Using UPET with PET-OMat-S+D3(BJ), the layer spacing, mean nearest-neighbour distance and interlayer binding energy were calculated for 8 sheets that contain indium, and the results are collected in the table below.

| crystal | form | layer spacing (Å) | mean nearest-neighbour distance (Å) | binding energy of the two layers (J/m²) |
|---|---|---|---|---|
| AlInO3 | parallel, O over O | 8.009 | 1.9824 | 0.22 |
| GaInS2 | turned 180°, S over Ga | 7.913 | 2.4463 | 0.28 |
| GaInSeS | turned 180°, Se over In | 8.048 | 2.5107 | 0.30 |
| InS | turned 180°, S over a hollow | 7.998 | 2.5368 | 0.28 |
| GaInTeS | turned 180°, S over Te | 8.868 | 2.6030 | 0.19 |
| InSe | parallel, Se over Se | 9.065 | 2.6636 | 0.19 |
| InTe | turned 180°, Te over Te | 9.538 | 2.8219 | 0.17 |
| InSbTeSe2 | parallel, Te over a deeper Se | 9.482 | 2.8468 | 0.39 |

Looking at the layer spacing, the two ends of the range are InTe with 9.538 Å and GaInS2 with 7.913 Å. On the whole, the layer spacing tends to be larger where the mean nearest-neighbour distance is larger. GaInS2 departs from this tendency: its mean nearest-neighbour distance is larger than that of AlInO3 (2.4463 Å against 1.9824 Å), yet its layer spacing is smaller (7.913 Å against 8.009 Å). A mean layer spacing of 9.296 Å is found for the 3 crystals that contain tellurium, while the other crystals have a mean of 8.207 Å.